Computed mean nearest-neighbour distance and surface energy, films with (110) faces that contain antimony

Below are mean nearest-neighbour distance and surface energy for 12 films with (110) faces that contain antimony. All values come from PBEsol calculations run in VASP 6.6.1.

```
crystal,crystal structure,film,mean nearest-neighbour distance (Å),surface energy (J/m²)
Ba2AgSb(110),Heusler,5.8 Å,3.368,0.5
SnSb(110),rock salt,4.3 Å,2.897,0.4
GeSnSb2(110),I-42d,8.6 Å,2.834,0.4
NbSb2(110),C2/m,13.4 Å,2.819,1.3
InSb(110),zinc blende,9.2 Å,2.814,0.4
MgAgSb(110),half-Heusler,6.9 Å,2.739,0.8
YPtSb(110),half-Heusler,9.2 Å,2.736,1.3
MnPtSb(110),half-Heusler,10.9 Å,2.606,1.2
ScNiSb(110),half-Heusler,6.4 Å,2.534,1.6
ScNi2Sb(110),Heusler,4.4 Å,2.527,1.2
NbFeSb(110),half-Heusler,6.2 Å,2.469,2.2
SbO2(110),C2/c,10.1 Å,1.981,1.3
```

The mean nearest-neighbour distance ranges from 1.981 Å for SbO2(110) to 3.368 Å for Ba2AgSb(110). A higher surface energy tends to come with a smaller mean nearest-neighbour distance. The trend does not always hold. NbSb2(110) has a higher surface energy than MnPtSb(110) (1.3 J/m² against 1.2 J/m²), yet its mean nearest-neighbour distance is larger: 2.819 Å compared with 2.606 Å.